# Oxygen-doped crystals that contain sulfur: distance to the site's neighbours, gap between filled and empty levels and change in volume per atom

The table below lists the distance to the site's neighbours, gap between filled and empty levels and change in volume per atom of 6 oxygen-doped crystals that contain sulfur, all calculated with r2SCAN+rVV10 in the unnamed plane-wave code.

<table>
<tr><th>crystal</th><th>crystal structure</th><th>defect</th><th>mean distance to neighbours (Å)</th><th>gap between filled and empty levels (eV)</th><th>change in volume (%)</th></tr>
<tr><td>KCSN</td><td>Pbcm</td><td>O-doped, cell of 32 atoms</td><td>1.224</td><td>1.787</td><td>-0.138</td></tr>
<tr><td>WMo3S8</td><td>P-6m2</td><td>O-doped, cell of 36 atoms</td><td>2.073</td><td>0.922</td><td>-1.167</td></tr>
<tr><td>ScZrAgS4</td><td>Imma</td><td>O-doped, cell of 28 atoms</td><td>2.236</td><td>0.826</td><td>-2.733</td></tr>
<tr><td>Ag2HgSiSe2S2</td><td>C2</td><td>O-doped, cell of 32 atoms</td><td>1.594</td><td>0.766</td><td>-2.551</td></tr>
<tr><td>AgSbS</td><td>Pnma</td><td>O-doped, cell of 24 atoms</td><td>2.240</td><td>0.130</td><td>-3.221</td></tr>
<tr><td>Cu2ZnSnS4</td><td>I-42m</td><td>O-doped, cell of 32 atoms</td><td>2.101</td><td>0.126</td><td>-2.549</td></tr>
</table>

As a rule of thumb for this table, a larger change in volume per atom goes along with a smaller distance to the site's neighbours, though not in every case. The tendency does not hold for O-doped WMo3S8 and O-doped Ag2HgSiSe2S2. Although the change in volume per atom of O-doped WMo3S8 is larger (-1.167 % against -2.551 %), its distance to the site's neighbours is larger than that of O-doped Ag2HgSiSe2S2 (2.073 Å against 1.594 Å). O-doped Ag2HgSiSe2S2 and O-doped Cu2ZnSnS4 have nearly the same change in volume per atom, -2.551 % and -2.549 %, yet their distance to the site's neighbours differs clearly, at 1.594 Å and 2.101 Å.